### Mean nearest-neighbour distance, density, band gap and formation energy across crystals of space group P-6m2

I ran PBE+D3(BJ) calculations in SIESTA for 9 crystals of space group P-6m2. The table gives their mean nearest-neighbour distance, density, band gap and formation energy.

```
crystal     mean nearest-neighbour distance (Å)  density (g/cm³)  band gap (eV)  formation energy (eV/atom)
LaAgF4                                    2.395            6.792           2.70                      -3.210
Cs3BrCl2                                  3.511            3.486           4.56                      -2.259
Rb3BrCl2                                  3.333            3.013           4.42                      -2.179
K3BrCl2                                   3.176            2.288           4.53                      -2.159
In4Se3S                                   2.650            5.263           0.34                      -0.534
AlGaIn2Se6                                2.589            5.318           0.00                      -0.500
Na6BiSb                                   3.087            3.376           0.17                      -0.440
Na6BiAs                                   2.968            3.257           0.00                      -0.432
Ga2TeSe                                   2.534            5.151           0.21                      -0.430
```

- Mean nearest-neighbour distance and density mostly move in opposite directions. Where the mean nearest-neighbour distance is larger, the density is usually lower.
- Compare Cs3BrCl2 with K3BrCl2. Cs3BrCl2 has the larger mean nearest-neighbour distance of the two, 3.511 Å against 3.176 Å. Its density is still higher, 3.486 g/cm³ against 2.288 g/cm³.
- The density ranges from 2.288 g/cm³ for K3BrCl2 to 6.792 g/cm³ for LaAgF4.